Calculated values of the band gaps are given below for 14 crystals that contain aluminium. They were obtained with B1WC, using VASP 6.6.1. Relaxation of the crystal structures had been carried out with r2SCAN before the present calculations were made. The mean atomic mass is included for comparison. It is obtained from the formula rather than from the calculations.

<table>
<tr><th>crystal</th><th>mean atomic mass (u)</th><th>band gap (eV)</th></tr>
<tr><td>Al2O3 (R-3c)</td><td>20</td><td>7.81</td></tr>
<tr><td>Al6AsN5 (P31m)</td><td>26</td><td>3.96</td></tr>
<tr><td>Al2GaAsP2 (I-4m2)</td><td>43</td><td>2.25</td></tr>
<tr><td>Al3GaFe2 (C2)</td><td>44</td><td>0.95</td></tr>
<tr><td>ScAlCuAgS4 (I-4)</td><td>46</td><td>2.75</td></tr>
<tr><td>Al2InAsP2 (I-4m2)</td><td>51</td><td>2.25</td></tr>
<tr><td>AlAs (wurtzite)</td><td>51</td><td>2.48</td></tr>
<tr><td>AlGa4In3P8 (Pm)</td><td>56</td><td>1.70</td></tr>
<tr><td>Al3GaRu2 (C2)</td><td>59</td><td>0.81</td></tr>
<tr><td>AlIn3P3N (P3m1)</td><td>60</td><td>0.15</td></tr>
<tr><td>AlIn2AsP2 (P3m1)</td><td>66</td><td>1.80</td></tr>
<tr><td>Al5GaSb6 (P-4m2)</td><td>78</td><td>1.64</td></tr>
<tr><td>AlGa4In3As8 (Pm)</td><td>78</td><td>0.66</td></tr>
<tr><td>Al3GaOs2 (C2)</td><td>89</td><td>1.21</td></tr>
</table>

The band gap ranges from 0.15 eV for AlIn3P3N to 7.81 eV for Al2O3. In general, a larger band gap is accompanied by a lower mean atomic mass, although the relation is not strict. Comparison of AlIn2AsP2 with Al3GaFe2 shows a departure from this pattern. The band gap of AlIn2AsP2 is larger (1.80 eV compared with 0.95 eV), whereas its mean atomic mass is higher (66 u compared with 44 u). A similar exception is presented by Al3GaOs2 relative to AlIn3P3N. The band gap of Al3GaOs2 is larger (1.21 eV against 0.15 eV), while its mean atomic mass is higher, with 89 u compared with 60 u. A mean band gap of 1.32 eV is obtained for the 7 crystals that contain gallium, as compared with 3.03 eV for the others.